# Computed mean nearest-neighbour distance, elastic constant C11 and elastic constant C12 of crystals that contain niobium

The table lists mean nearest-neighbour distance, elastic constant C11 and elastic constant C12 for 7 crystals that contain niobium. All values were calculated with PBEsol in the unnamed code.

```
crystal     structure  mean nearest-neighbour distance (Å)  C11 (GPa)  C12 (GPa)
Nb7V           I4/mmm                                 2.79        218      189.2
Rb2KNb3O9        P3m1                                 2.07        218       78.8
TaNb7          I4/mmm                                 2.83        230      186.2
Nb3Mo3C2N4      P-3m1                                 2.19        544      187.9
NbAl10W          P312                                 2.76        229       64.5
TiNbMo2N4        P3m1                                 2.14        576      207.4
NbPd           P4/nmm                                 2.69        225      247.8
```

At 247.8 GPa, NbPd has the highest elastic constant C12 in the table. At the other end stands NbAl10W, with 64.5 GPa. In this table the elastic constant C11 and the elastic constant C12 show no clear relation. The crystals NbAl10W and NbPd have nearly the same elastic constant C11, 229 GPa and 225 GPa. Their elastic constant C12 differs clearly, with 64.5 GPa for NbAl10W and 247.8 GPa for NbPd.